# Calculated Debye temperature and mean nearest-neighbour distance for crystals that contain germanium

The workflow computed Debye temperature and mean nearest-neighbour distance for 12 crystals that contain germanium. It used r2SCAN as the method and the unnamed code as the program. The results are collected in the following table.

```
crystal     structure  elastic Debye temperature (K)  mean nearest-neighbour distance (Å)
Si4Ge5Sn        I-4m2                            418                               2.4327
Ti2GeSnO8        Immm                            694                               1.9258
GeSn2Te3Se         Cm                            170                               2.8542
MgGeO3            R-3                            723                               1.8942
GeC            P6_3mc                            753                               1.9764
ZrGeTe         P4/nmm                            261                               2.8680
Sr2HfGeO6       Fm-3m                            575                               2.0897
CoGe        CsCl type                            301                               2.5085
NbGe2          I4/mmm                            507                               2.7700
HfMnIrGe        F-43m                            346                               2.6678
ReGe2            C2/m                            397                               2.5434
V6GeSn           Pm-3                            177                               2.4028
```

Sorting by mean nearest-neighbour distance gives a rough picture of the Debye temperature. Crystals with a larger mean nearest-neighbour distance mostly have a lower Debye temperature. Compare NbGe2 with V6GeSn. The mean nearest-neighbour distance is 2.7700 Å for NbGe2 and 2.4028 Å for V6GeSn, so it is larger for NbGe2. The Debye temperature is 507 K for NbGe2 and 177 K for V6GeSn, which is higher for NbGe2. The mean nearest-neighbour distance is almost equal for Si4Ge5Sn (2.4327 Å) and V6GeSn (2.4028 Å). The Debye temperature, however, is 418 K for the first and 177 K for the second. The largest mean nearest-neighbour distance in the table is that of ZrGeTe, 2.8680 Å. The smallest is that of MgGeO3, 1.8942 Å. These calculations do not show whether all of the crystals can be made. Some of them exist only on paper.